SevenNet-0 calculations with SevenNet 0.13.0 were performed for 8 crystals that contain rhenium, and the resulting mean nearest-neighbour distance, formation energy and density are given in the table.

```
crystal    structure  mean nearest-neighbour distance (Å)  formation energy (eV/atom)  density (g/cm³)
ReW2Mo          Ama2                               2.5854                      -0.127           16.835
Fe2ReSi      Heusler                               2.4656                      -0.290           11.728
UReB4           Cmmm                               1.9869                      -0.569           12.563
TiReSi         P-62m                               2.5313                      -0.756           10.041
K2ReI6         Fm-3m                               3.0281                      -0.800            4.567
Na5ReO6         C2/m                               2.0942                      -1.745            4.403
NaLi4ReO6         C2                               1.9939                      -1.923            4.687
Ba2LiReO6      Fm-3m                               2.1398                      -2.371            6.719
```

The highest density is found for ReW2Mo (16.835 g/cm³), the lowest for Na5ReO6 (4.403 g/cm³). Crystals with a higher density tend to show a higher formation energy as well. This tendency is not followed by Ba2LiReO6 and K2ReI6. Although the density of Ba2LiReO6 is higher (6.719 g/cm³ against 4.567 g/cm³), its formation energy of -2.371 eV/atom is lower than the -0.800 eV/atom of K2ReI6. Averaged over the 3 crystals that contain oxygen, the density amounts to 5.270 g/cm³. The average over the rest of the table is 11.147 g/cm³.